I calculated the formation energy, shear modulus and transverse speed of sound of 11 crystals that contain niobium with SevenNet-l3i5 in SevenNet, and the table below lists the results. Mean atomic masses follow from the formulas alone.

```
crystal             structure  mean atomic mass (u)  formation energy (eV/atom)  shear modulus (GPa)  transverse speed of sound (km/s)
NbAlO4                   P2/c                 30.65                      -2.732                67.67                               3.7
TaNbSi3C5                P3m1                 41.82                      -0.078                70.99                               3.5
TiNbAlC                 P-6m2                 44.94                      -0.682                68.81                               3.6
Sr3ZrNb2O9              P-3m1                 45.59                      -2.886                64.59                               3.5
SrNbO3       cubic perovskite                 45.70                      -2.760                69.65                               3.5
ZrTiNb2N4                P4mm                 47.62                      -1.312                97.37                               3.7
Nb2AlCo7Mo3               R3m                 70.24                      -0.183                74.57                               2.9
NbFeSb           half-Heusler                 90.17                      -0.344                63.95                               2.8
Nb3Ga2W3                  R32                121.21                      -0.136                66.03                               2.3
TaNb                CsCl type                136.93                      -0.010                10.43                               0.9
Nb2W3                    R-3m                147.47                      -0.092                56.71                               2.0
```

As a rough rule, a higher transverse speed of sound comes with a higher shear modulus in these crystals. I note NbAlO4 as an exception. Against Nb2AlCo7Mo3, it has the higher transverse speed of sound (3.7 km/s against 2.9 km/s), while its shear modulus is lower (67.67 GPa against 74.57 GPa). TiNbAlC and TaNbSi3C5 also go against the trend. TiNbAlC has the higher transverse speed of sound of the two (3.6 km/s against 3.5 km/s), but its shear modulus is lower than that of TaNbSi3C5 (68.81 GPa against 70.99 GPa). Of all rows, ZrTiNb2N4 shows the highest shear modulus, at 97.37 GPa. The lowest shear modulus belongs to TaNb, at 10.43 GPa.